Calculated formation energy and band gap on the k-point mesh for crystals that contain vanadium

The table lists the formation energy and band gap on the k-point mesh of 11 crystals that contain vanadium, calculated with PBE+U in VASP. Gaps under 0.1 eV are given as zero.

```
crystal     structure  formation energy (eV/atom)  gap on the k-point mesh (eV)
NaV4Cr3O12         P1                       -2.29                           0.4
BaCaV2O6         Cmcm                       -2.86                           0.4
V2MoO6         P2_1/c                       -2.34                           0.5
LiVMnO5        Pmn2_1                       -2.04                           0.8
Nb2VO7             Cm                       -2.86                           0.9
VZn4GaO7         C2/c                       -2.00                           1.0
Sr2VCrO6        Fm-3m                       -2.83                           1.3
Ca4NbVO8         Cmmm                       -3.14                           1.4
LiVZnO4        P4_122                       -2.24                           2.0
Li4VSbO6         C2/c                       -2.33                           2.1
VTl2CoF7         Imma                       -2.58                           2.3
```

In this table, the band gap on the k-point mesh and the formation energy vary largely independently of each other. The 3 crystals that contain lithium have a mean band gap on the k-point mesh of 1.6 eV, compared with 1.0 eV for the others.